All 11 crystals that contain phosphorus in the table were run with PW91 in GPAW, and the columns give band gap and effective electron mass.

| crystal | structure | band gap (eV) | electron mass (mₑ) |
|---|---|---|---|
| AlGa3P4 | Amm2 | 1.531 | 0.23 |
| Al4As3P | Amm2 | 1.353 | 0.31 |
| AlGaInP3 | Imm2 | 1.335 | 0.12 |
| AlIn2P3 | I-4m2 | 1.133 | 0.10 |
| LiPSe2 | Cc | 0.822 | 0.39 |
| Mg6As3P | R-3m | 0.565 | 0.10 |
| Mg3AsP | Cmme | 0.545 | 0.30 |
| Ga3As2P | I-4m2 | 0.511 | 0.03 |
| GaInP2 | R3m | 0.503 | 0.06 |
| InP | zinc blende | 0.437 | 0.04 |
| Ga4As3P | Pc | 0.401 | 0.03 |

By and large, the band gap is larger for crystals whose effective electron mass is larger. Compare LiPSe2 with AlGa3P4: LiPSe2 has the larger effective electron mass, 0.39 mₑ against 0.23 mₑ, while its band gap of 0.822 eV is smaller than the 1.531 eV of AlGa3P4.